Calculated band gap and formation energy for crystals that contain potassium

For this table we calculated the band gap and formation energy of 15 crystals that contain potassium, using PBEsol as implemented in VASP. Mean atomic masses are taken from the formulas and are not part of the calculated output.

```
crystal       structure  mean atomic mass (u)  band gap (eV)  formation energy (eV/atom)
KLiTaNbO6         F-43m                  41.6            1.8                       -2.64
K2TaNbO6           I4mm                  44.8            1.8                       -2.70
K2CdCl4          I4/mmm                  47.5            3.2                       -1.60
K9Te3H2F          P-3m1                  50.4            3.0                       -1.04
RbKInAgCl6        F-43m                  56.0            0.8                       -1.38
KLaTaInO6          P4mm                  57.0            1.5                       -2.65
KYHf2O6            Amm2                  58.1            4.0                       -3.33
KCuAs          P6_3/mmc                  59.2            0.0                       -0.19
KPtS6I            P-31m                  61.5            0.0                        0.08
Rb2KTi3P3Br6      P-62m                  61.7            0.0                       -1.08
KLaAu4O8            I-4                  78.1            1.5                       -1.10
K3Ta2NbSe9       P4/mmm                  85.5            0.0                       -0.76
KIn9Ni2          P6/mmm                  99.2            0.0                       -0.15
K2YCuI6           Fm-3m                  99.2            1.8                       -1.27
KHgAs            P6_3mc                 104.9            0.0                       -0.29
```

Of all entries, KYHf2O6 has the lowest formation energy and KPtS6I the highest, at -3.33 eV/atom and 0.08 eV/atom respectively. There is a general trend in the table for the band gap to be smaller where the formation energy is higher. The trend does not hold for K9Te3H2F and KLaTaInO6. K9Te3H2F has a higher formation energy than KLaTaInO6 (-1.04 eV/atom and -2.65 eV/atom). Its band gap of 3.0 eV is still larger than the 1.5 eV of KLaTaInO6. The same happens with K2CdCl4 and K2TaNbO6. Although K2CdCl4 has a higher formation energy than K2TaNbO6 (-1.60 eV/atom versus -2.70 eV/atom), its band gap of 3.2 eV is larger than that of K2TaNbO6, which is 1.8 eV. The 5 crystals that contain oxygen have a mean formation energy of -2.48 eV/atom. The others average -0.77 eV/atom.

Calculations of this kind do not show whether all of these crystals can actually be made, and some of them exist only on paper.